Using r2SCAN+D4 in the unnamed code, we computed the outward shift of the neighbours, defect formation energy, maximum gap near the Fermi level and maximum shift of a host atom of 7 point defects in crystals that contain nitrogen. The table summarizes these results.

```
crystal     crystal structure                                               defect  mean outward shift of neighbours (Å)  defect formation energy (eV)  max. gap near the Fermi level (eV)  max. shift of a host atom (Å)
Ga5InN6                  P3m1            N vacancy (site 2 of 6), cell of 47 atoms                                -0.063                         1.689                                 1.9                            0.2
In4PN3                  P-43m                          P vacancy, cell of 31 atoms                                -0.231                         1.339                                 0.2                            0.2
AlGa3In2N6               P3m1    Al-on-In antisite (site 2 of 2), cell of 36 atoms                                -0.210                        -3.583                                 1.1                            0.2
Ga4P3N                  P-4m2                    P-on-N antisite, cell of 32 atoms                                 0.261                        -0.690                                 1.0                            0.3
Al4PN3                  P-43m                    N-on-P antisite, cell of 64 atoms                                -0.271                        -3.629                                 0.4                            0.3
GaInN2                    R3m  N vacancy (next to 3 Ga and 1 In), cell of 27 atoms                                 0.047                         2.974                                 1.7                            0.3
NaLiAsPN4                 I-4                   P-on-Li antisite, cell of 32 atoms                                 0.109                         5.753                                 2.0                            0.4
```

The P-on-Li antisite in NaLiAsPN4 has the highest defect formation energy in the table, at 5.753 eV. The N-on-P antisite in Al4PN3 has the lowest, at -3.629 eV. We observe a positive trend between the maximum gap near the Fermi level and the defect formation energy. Exceptions may occur. Compare the Al-on-In antisite in AlGa3In2N6 with the P vacancy in In4PN3. The maximum gap near the Fermi level is larger for the Al-on-In antisite in AlGa3In2N6 (1.1 eV against 0.2 eV). The defect formation energy is lower for the Al-on-In antisite in AlGa3In2N6 (-3.583 eV against 1.339 eV).